Computed minimum optical phonon frequency and volume per atom for crystals of four elements

In a series of CP2K 2026.2 calculations with PBE+D3(BJ), the minimum optical phonon frequency and volume per atom were determined for 11 crystals of four elements, and the table summarizes the outcome.

| crystal | structure | min. optical phonon at Γ (cm⁻¹) | volume per atom (Å³) |
|---|---|---|---|
| KInSn2O6 | P4/mmm | −170.41 | 13.5 |
| CsLuS2O8 | C2/m | −83.85 | 18.3 |
| AlGaInP3 | Imm2 | 76.57 | 22.0 |
| Al2GaSbAs2 | Imm2 | −34.12 | 24.8 |
| InBBiAs | R3m | 47.22 | 24.8 |
| ZnHgTeSe | R3m | 14.62 | 29.0 |
| BiSbTe2Se | R3m | 46.91 | 30.9 |
| RbGeIBr2 | P4/mmm | −60.60 | 35.4 |
| RbSnIBr2 | P4/mmm | −30.76 | 41.6 |
| RbPbIBr2 | P4/mmm | −35.34 | 43.9 |
| RbTlSn2I6 | P4/mmm | −55.82 | 47.2 |

Across this table, the minimum optical phonon frequency and the volume per atom show no clear relation to each other. In the table of phonon frequencies that follows, a negative entry stands for an imaginary frequency. Where such a value occurs, the structure is not stable in the form in which it was computed.